Ionisation energy and energy above the bulk of sheets that contain sulfur

This page collects 9 sheets that contain sulfur together with their ionisation energy and energy above the bulk, which we calculated with rev-vdW-DF2 using VASP.

| crystal | form | ionisation energy (eV) | energy above the bulk (J/m²) |
|---|---|---|---|
| ZrS2 | 2 layers | 6.555 | 0.336 |
| GaS | single layer | 6.413 | 0.261 |
| Pt2SnS6 | single layer | 6.296 | 0.280 |
| Sn2Se3S | 2 layers | 6.118 | 0.299 |
| CrCoS2Br2 | single layer | 5.926 | 0.260 |
| Hf2Se3S | single layer | 5.804 | 0.320 |
| W2Se3S | single layer | 5.429 | 0.353 |
| WS2 | 4 layers | 5.383 | 0.389 |
| SnS | 3 layers | 4.595 | 0.523 |

Crystals with a higher ionisation energy mostly have a lower energy above the bulk, although the trend is not strict. The tendency does not hold for ZrS2 and CrCoS2Br2. Although the ionisation energy of ZrS2 is higher (6.555 eV against 5.926 eV), its energy above the bulk is higher than that of CrCoS2Br2 (0.336 J/m² against 0.260 J/m²). The highest ionisation energy in the table belongs to ZrS2 (6.555 eV), and the lowest to SnS (4.595 eV).